Calculated values only: minimum optical phonon frequency, longitudinal speed of sound, density and Debye temperature of 13 crystals of space group Amm2, obtained with UPET at the PET-MAD-S 1.6 level.

\begin{tabular}{lrrrr}
\hline
crystal & min. optical phonon at Γ (cm⁻¹) & longitudinal speed of sound (km/s) & density (g/cm³) & elastic Debye temperature (K) \\
\hline
TiVSi4 & 173 & 7.88 & 4.376 & 658.55 \\
WMoSi2Ge2 & 155 & 6.42 & 9.416 & 546.84 \\
TiWSi4 & 140 & 6.42 & 6.923 & 510.38 \\
W2SiGe3 & 137 & 5.68 & 11.637 & 474.23 \\
Mg4H7F & 122 & 7.68 & 1.680 & 658.16 \\
TiTaAl3Ag & 119 & 5.61 & 7.133 & 435.96 \\
ZrTi2WSi8 & 111 & 6.70 & 5.648 & 524.26 \\
AlB3Sb2P2 & 74 & 6.68 & 4.535 & 518.35 \\
IrWO5 & 71 & 6.25 & 8.322 & 458.37 \\
Be3CdSeS3 & 63 & 5.82 & 3.677 & 397.27 \\
VInPb2O6 & 50 & 3.75 & 7.851 & 250.84 \\
Ge7C & 39 & 4.95 & 5.152 & 340.59 \\
Ge7Pb & 32 & 3.96 & 5.860 & 247.00 \\
\hline
\end{tabular}

- A higher Debye temperature tends to come with a higher longitudinal speed of sound in this set.
- WMoSi2Ge2 and AlB3Sb2P2 go against this: WMoSi2Ge2 has the higher Debye temperature (546.84 K against 518.35 K), yet its longitudinal speed of sound is lower, 6.42 km/s against 6.68 km/s.
- Of all entries, TiVSi4 has the highest longitudinal speed of sound (7.88 km/s) and VInPb2O6 the lowest (3.75 km/s).